I ran SevenNet-l3i5+D3(BJ) calculations in SevenNet 0.13.0 for 12 crystals of space group P2/c that contain oxygen, and the table gives the resulting volume per atom, density and lattice parameter c.

| crystal | volume per atom (Å³) | density (g/cm³) | c (Å) |
|---|---|---|---|
| ZnWO4 | 11.3 | 7.6 | 5.025 |
| ZrHfO4 | 14.3 | 6.4 | 6.026 |
| NbInO4 | 12.4 | 6.1 | 5.193 |
| TaBi2AsO8 | 15.1 | 7.4 | 6.213 |
| TaBi2SbO8 | 15.8 | 7.4 | 6.270 |
| TaNbBi2O8 | 15.8 | 7.2 | 6.283 |
| Hf2N2O | 12.4 | 10.7 | 7.871 |
| HfSnO4 | 14.0 | 7.1 | 5.970 |
| TaVBi2O8 | 15.2 | 7.1 | 6.207 |
| ScTaO4 | 11.8 | 6.8 | 5.133 |
| NaMnO2 | 11.0 | 4.1 | 5.597 |
| HfTiO4 | 12.8 | 6.3 | 5.737 |

As a rule, though not without exceptions, a larger volume per atom goes together with a larger lattice parameter c in this table. One departure from the trend: TaVBi2O8 has a larger volume per atom than Hf2N2O (15.2 Å³ versus 12.4 Å³), while its lattice parameter c is smaller (6.207 Å versus 7.871 Å).